Calculations with PBEsol, performed in VASP, yield the density of states near the Fermi level, maximum shift of a host atom and outward shift of the neighbours of the 13 point defects in crystals that contain silicon listed below.

```
crystal,crystal structure,defect,DOS within 0.4 eV of the Fermi level (states/eV per atom),max. shift of a host atom (Å),mean outward shift of neighbours (Å)
TaWSiC,C2/m,"W-on-Si antisite, +1.2% biaxial strain in the (001) plane, cell of 24 atoms",0.44,0.8,0.05
Hf3Si2,P4/mbm,"Si vacancy, cell of 29 atoms",0.73,0.0,-0.01
CoNi3Si8,Pmmm,"Si vacancy (next to 2 Co, 2 Ni and 6 Si), cell of 23 atoms",0.27,0.0,-0.01
Pt2SiGe,Pmma,"Si-on-Pt antisite (next to 2 Ge and 4 Si), cell of 32 atoms",0.31,0.2,-0.01
Si3Ge3C2,R3m,"Si-on-Ge antisite (next to 4 Si), cell of 32 atoms",0.18,0.0,-0.03
MnSi,P2_13,"Mn vacancy, cell of 31 atoms",0.74,0.2,-0.03
Pt8Si3Ge,C2/m,"Si vacancy (site 2 of 2), cell of 23 atoms",0.32,0.1,-0.04
TiWSi4,F222,"Si vacancy (next to 9 Si, 3 Ti and 2 W), cell of 35 atoms",0.34,0.2,-0.04
W3MoSi8,Cmmm,"W vacancy (site 1 of 2), cell of 23 atoms",0.21,0.1,-0.05
MoSi3C4,P3m1,"Si-on-Mo antisite, cell of 32 atoms",0.24,0.2,-0.14
Si3C,P-4m2,"C-on-Si antisite (next to 4 Si), cell of 32 atoms",0.13,0.3,-0.31
Si2GeSnC2,P3m1,"C vacancy (next to 1 Si), cell of 23 atoms",0.24,0.4,-0.45
Si2GeC,Cmm2,"Ge vacancy (site 2 of 2), cell of 31 atoms",0.17,1.5,-0.49
```

A larger outward shift of the neighbours goes, as a rule, with a higher density of states near the Fermi level. The tendency does not hold for the Si vacancy in CoNi3Si8 and the Si vacancy in TiWSi4. With an outward shift of the neighbours of -0.01 Å, the Si vacancy in CoNi3Si8 exceeds the Si vacancy in TiWSi4 (-0.04 Å), but the density of states near the Fermi level of the Si vacancy in CoNi3Si8, 0.27 states/eV per atom, is lower than that of the Si vacancy in TiWSi4, 0.34 states/eV per atom. A further exception is the Si-on-Pt antisite in Pt2SiGe, whose outward shift of the neighbours of -0.01 Å is larger than the -0.03 Å of the Mn vacancy in MnSi, while its density of states near the Fermi level of 0.31 states/eV per atom is lower than that of the Mn vacancy in MnSi (0.74 states/eV per atom).